Minimum direct gap and effective electron mass of crystals that contain cadmium

This table holds calculated minimum direct gap and effective electron mass for 7 crystals that contain cadmium. The method is RPBE, the program GPAW 26.7.0. Relaxation of the structures was done separately, with PBEsol.

| crystal | structure | minimum direct gap (eV) | electron mass (mₑ) |
|---|---|---|---|
| MgCd4O5 | I-4 | 0.411 | 0.107 |
| Cd4HgTe5 | I-4 | 0.608 | 0.054 |
| ZnCd2Te3 | Cmc2_1 | 1.036 | 0.085 |
| Mg2ZnCdO4 | P3m1 | 1.117 | 0.259 |
| CdS | zinc blende | 1.331 | 0.140 |
| CdPbTe2 | R3m | 1.502 | 0.446 |
| Cd2SiGeO6 | R3 | 2.280 | 0.246 |

The largest effective electron mass in the table belongs to CdPbTe2, 0.446 mₑ, the smallest to Cd4HgTe5, 0.054 mₑ. In most cases, the crystals with the larger minimum direct gap also have the larger effective electron mass. One exception is Cd4HgTe5. Its minimum direct gap is larger than that of MgCd4O5, 0.608 eV against 0.411 eV, but its effective electron mass is smaller, 0.054 mₑ against 0.107 mₑ.